For 14 oxygen vacancies, the defect formation energy, maximum shift of a host atom and outward shift of the neighbours were calculated with SevenNet-l3i5 in SevenNet. The results follow.

| crystal | crystal structure | defect | defect formation energy (eV) | max. shift of a host atom (Å) | mean outward shift of neighbours (Å) |
|---|---|---|---|---|---|
| Zn5CdO6 | Pmm2 | O vacancy (site 1 of 4), cell of 23 atoms | 3.44 | 0.470 | −0.2 |
| SiGeSn2O8 | Immm | O vacancy (next to 1 Ge, 1 Si and 1 Sn), cell of 23 atoms | 3.50 | 0.764 | −0.2 |
| SiGeO4 | Cmmm | O vacancy (next to 1 Ge and 2 Si), +2% biaxial strain in the (001) plane, cell of 23 atoms | 4.36 | 0.734 | −0.2 |
| ZnSb2O4 | P4_2/mbc | O vacancy (next to 2 Sb and 1 Zn), cell of 27 atoms | 3.56 | 0.291 | −0.1 |
| LaYAl2O6 | R32 | O vacancy (6-fold site), cell of 39 atoms | 7.20 | 0.253 | −0.1 |
| Al2O3 | C2/m | O vacancy (site 2 of 3), cell of 29 atoms | 1.70 | 0.189 | −0.1 |
| Hf5N5O2 | C2/m | O vacancy, cell of 35 atoms | 6.31 | 0.176 | −0.1 |
| ZrHf3O8 | I-42m | O vacancy (4-fold site), cell of 23 atoms | 6.29 | 0.145 | 0.0 |
| Hf3SnO8 | Immm | O vacancy (site 1 of 3), cell of 23 atoms | 4.61 | 0.661 | 0.0 |
| ZrO2 | Pca2_1 | O vacancy (4-fold site), cell of 23 atoms | 6.14 | 0.098 | 0.0 |
| La2Lu2Y2O9 | P3m1 | O vacancy (next to 3 La, 3 Lu and 6 O), cell of 44 atoms | 6.56 | 0.175 | 0.0 |
| CaMgO2 | R-3m | O vacancy, cell of 27 atoms | 7.28 | 0.032 | 0.0 |
| La2O3 | P-3m1 | O vacancy (4-fold site), cell of 29 atoms | 0.64 | 0.202 | 0.0 |
| BaPbO3 | Imma | O vacancy (5-fold site), cell of 29 atoms | 1.25 | 0.173 | 0.1 |

The outward shift of the neighbours and the maximum shift of a host atom broadly move in opposite directions across the table. The O vacancy in Hf3SnO8 and the O vacancy in Al2O3 depart from this. The O vacancy in Hf3SnO8 has the larger outward shift of the neighbours (0.0 Å against −0.1 Å), yet its maximum shift of a host atom is larger (0.661 Å against 0.189 Å). Likewise, the outward shift of the neighbours of the O vacancy in BaPbO3 is larger than that of the O vacancy in CaMgO2 (0.1 Å against 0.0 Å), but its maximum shift of a host atom, at 0.173 Å, is larger than that of the O vacancy in CaMgO2 (0.032 Å).

Only neutral defects are considered. The pure elements serve as the reservoir for exchanged atoms.